**Distance to the site's neighbours, change in volume per atom and maximum atomic spin moment for a set of point defects in crystals that contain barium**

The table below lists the calculated distance to the site's neighbours, change in volume per atom and maximum atomic spin moment of 10 point defects in crystals that contain barium. All values were obtained with r2SCAN in the unnamed code.

```json
[
  {"crystal": "BaSnP2O8", "crystal structure": "C2/m", "defect": "25% Si", "mean distance to neighbours (Å)": 1.62, "change in volume (%)": 1.49, "max. spin moment of an atom (μB)": 0.543},
  {"crystal": "Ba2TaAlO6", "crystal structure": "Fm-3m", "defect": "Zn-doped, cell of 40 atoms", "mean distance to neighbours (Å)": 2.06, "change in volume (%)": 1.59, "max. spin moment of an atom (μB)": 0.122},
  {"crystal": "BaGeB2O6", "crystal structure": "R-3", "defect": "Al-doped, cell of 70 atoms", "mean distance to neighbours (Å)": 1.89, "change in volume (%)": -0.27, "max. spin moment of an atom (μB)": 0.080},
  {"crystal": "Ba2IrO4", "crystal structure": "I4/mmm", "defect": "Fe-doped, cell of 35 atoms", "mean distance to neighbours (Å)": 2.04, "change in volume (%)": 0.30, "max. spin moment of an atom (μB)": 3.913},
  {"crystal": "BaWO4", "crystal structure": "I4_1/a", "defect": "Cs-doped, cell of 24 atoms", "mean distance to neighbours (Å)": 2.95, "change in volume (%)": 4.17, "max. spin moment of an atom (μB)": 0.122},
  {"crystal": "Ba3SrTa2O9", "crystal structure": "P6_3/m", "defect": "Cl-doped, cell of 30 atoms", "mean distance to neighbours (Å)": 3.06, "change in volume (%)": 2.55, "max. spin moment of an atom (μB)": 0.180},
  {"crystal": "Ba3ZnN2O", "crystal structure": "P4/mmm", "defect": "Ge-doped, cell of 28 atoms", "mean distance to neighbours (Å)": 2.20, "change in volume (%)": 5.14, "max. spin moment of an atom (μB)": 0.165},
  {"crystal": "BaNi2As2O8", "crystal structure": "R-3", "defect": "Ir-doped, cell of 52 atoms", "mean distance to neighbours (Å)": 1.86, "change in volume (%)": 0.47, "max. spin moment of an atom (μB)": 1.691},
  {"crystal": "BaZrO3", "crystal structure": "cubic perovskite", "defect": "4.17% P", "mean distance to neighbours (Å)": 2.44, "change in volume (%)": 3.03, "max. spin moment of an atom (μB)": 0.468},
  {"crystal": "Ba2LaRuO6", "crystal structure": "R-3", "defect": "F-doped, cell of 30 atoms", "mean distance to neighbours (Å)": 2.17, "change in volume (%)": 0.55, "max. spin moment of an atom (μB)": 1.728}
]
```

Among these crystals, Ge-doped Ba3ZnN2O has the largest change in volume per atom (5.14 %), while Al-doped BaGeB2O6 has the smallest (−0.27 %). When the crystals are compared pairwise, the one with the larger distance to the site's neighbours mostly has the larger change in volume per atom too.

Against this trend, Fe-doped Ba2IrO4 has a larger distance to the site's neighbours than BaSnP2O8 with 25% Si (2.04 Å versus 1.62 Å), and still the change in volume per atom of Fe-doped Ba2IrO4 is smaller: 0.30 % against 1.49 %. Ge-doped Ba3ZnN2O and F-doped Ba2LaRuO6 have nearly the same distance to the site's neighbours (2.20 Å and 2.17 Å), but their change in volume per atom differs clearly: 5.14 % against 0.55 %.